# Crystals that contain germanium: maximum atomic spin moments

VASP calculations at the r2SCAN level provide the maximum atomic spin moments listed here for 12 crystals that contain germanium. Unlike the other columns, the mean atomic mass comes directly from the formula.

```
crystal            max. spin moment of an atom (μB)  mean atomic mass (u)
MgMn6Ge6 (P6/mmm)                              2.53                  60.7
Co2ReGe (Heusler)                              1.78                  94.2
Co3NiGe2 (Pm)                                  1.27                  63.5
V2GeO4F2 (Pnma)                                1.87                  30.7
Mn12Si3Ge (Pm-3m)                              3.18                  51.0
Mn3Ge (Fm-3m)                                  3.56                  59.4
Ga2Co3GeSn (C2/c)                              0.86                  72.5
FeCoRuGe (P3m1)                                3.16                  72.1
Mn5Ge2 (C2/c)                                  3.72                  60.0
FeGePb (Ima2)                                  2.81                 111.9
Al2Ni9Ge (P-3m1)                               0.28                  54.6
V2Co4SiGe3 (Amm2)                              2.14                  58.4
```

There is no clear link between mean atomic mass and maximum atomic spin moment among these crystals. Close in mean atomic mass (59.4 u and 58.4 u), Mn3Ge and V2Co4SiGe3 are clearly apart in maximum atomic spin moment (3.56 μB and 2.14 μB).